This table gives volume per atom and minimum direct gap for 10 crystals of space group I4_1/amd. They were computed in VASP 6.6.1 at the PBE level. The column of mean atomic mass is derived from the formula alone and involves no calculation. Volumes from PBE are usually a little larger than measured ones, so the densities are slightly too low.

| crystal | volume per atom (Å³) | mean atomic mass (u) | minimum direct gap (eV) |
|---|---|---|---|
| TaBiSe4 | 61.57 | 118 | 2.56 |
| HfS2 | 23.86 | 81 | 1.17 |
| AgReS4 | 26.68 | 70 | 1.31 |
| HfO2 | 14.14 | 70 | 4.68 |
| CsReO4 | 23.23 | 64 | 4.15 |
| SnO2 | 14.23 | 50 | 1.61 |
| InAlN2 | 10.88 | 42 | 1.90 |
| LaNO4 | 12.64 | 36 | 3.40 |
| NaYO2 | 13.85 | 36 | 4.21 |
| NbBO4 | 9.06 | 28 | 2.68 |

The volume per atom is largest for TaBiSe4 (61.57 Å³) and smallest for NbBO4 (9.06 Å³). A higher mean atomic mass is, as a rule, accompanied by a larger volume per atom. The tendency does not hold for HfO2 and CsReO4. Although the mean atomic mass of HfO2, 70 u, is higher than that of CsReO4, 64 u, its volume per atom of 14.14 Å³ is smaller than the 23.23 Å³ of CsReO4. The 6 crystals that contain oxygen have a mean volume per atom of 14.53 Å³, the others one of 30.75 Å³.